Calculated values of change in volume per atom and distance to the site's neighbours are given for 9 point defects in crystals that contain phosphorus. All calculations were carried out in GPAW 26.7.0 at the PBE level.

| crystal | crystal structure | defect | change in volume (%) | mean distance to neighbours (Å) |
|---|---|---|---|---|
| NbAsP | C2/m | 16.7% W | -1.08 | 2.652 |
| ZnSnAsP | Pmm2 | 25% Si | -0.71 | 2.506 |
| In6Sb2As3P | P3m1 | Cd-doped, cell of 36 atoms | -0.43 | 2.724 |
| LiFeP | P4/nmm | S-doped, cell of 24 atoms | -0.38 | 2.194 |
| Al4SbAsP2 | P-42m | Se-doped, cell of 32 atoms | 0.69 | 2.589 |
| TaNb2P3 | Fdd2 | 25% Zr | 1.34 | 2.599 |
| AlTlAsP | P3m1 | 25% Sn | 2.07 | 2.868 |
| Sb2AsPO10 | C2 | Bi-doped, cell of 28 atoms | 2.72 | 2.128 |
| Al8P3N5 | P3m1 | 12.5% Pb | 12.39 | 2.608 |

No clear relation between the change in volume per atom and the distance to the site's neighbours is seen in this table. Of all entries, AlTlAsP with 25% Sn has the largest distance to the site's neighbours, at 2.868 Å, and Bi-doped Sb2AsPO10 the smallest, at 2.128 Å.